Below are 6 crystals of space group Pm-3m that contain nitrogen, each with its minimum direct gap and lattice parameter a as calculated with PBE in VASP.

\begin{tabular}{lrr}
\hline
crystal & minimum direct gap (eV) & a (Å) \\
\hline
Sr3SbN & 0.3 & 5.22 \\
Ca3BiN & 0.4 & 4.92 \\
Ca3SbN & 0.4 & 4.87 \\
Ca3AsN & 0.7 & 4.77 \\
Ca3PN & 0.8 & 4.73 \\
Sc3InN4 & 0.7 & 4.57 \\
\hline
\end{tabular}

Where the minimum direct gap is larger, the lattice parameter a is mostly smaller. Counter to this tendency, the lattice parameter a of Ca3PN (4.73 Å) is larger than that of Sc3InN4 (4.57 Å), even though the minimum direct gap of Ca3PN is larger (0.8 eV vs 0.7 eV). Ca3PN has the largest minimum direct gap in the table, at 0.8 eV, and Sr3SbN the smallest, at 0.3 eV.